What the table holds is the band gap and formation energy of 11 crystals that contain germanium, and every value comes from an RPBE calculation run in VASP.

```
crystal      structure  band gap (eV)  formation energy (eV/atom)
MgGeO3             R-3           3.39                     -1.9453
Si2GeN4          I-42d           2.85                     -0.4764
Ge2SnO6           C222           2.35                     -1.3641
Si22GeSn            P1           0.58                      0.0341
TiMoGe             R3m           0.00                      0.0737
Ni3Pt3SiGe2         Pm           0.00                     -0.4121
SiGeSn2           P3m1           0.00                      0.1117
MoGe2           I4/mmm           0.00                     -0.0986
Ge2B13            R-3m           0.00                      0.3293
Si3Ge3Sn2         P3m1           0.00                      0.1363
Ni2PdSi4Ge          Pm           0.00                     -0.1450
```

Of all the crystals here, Ge2B13 gives the highest formation energy, 0.3293 eV/atom, and MgGeO3 the lowest formation energy, -1.9453 eV/atom. As a rough rule in this table, a higher formation energy goes along with a smaller band gap, with some exceptions. Take Si22GeSn and Ni3Pt3SiGe2, though. The formation energy of Si22GeSn is higher, 0.0341 eV/atom to -0.4121 eV/atom, but its band gap, at 0.58 eV, is larger than the 0.00 eV of Ni3Pt3SiGe2.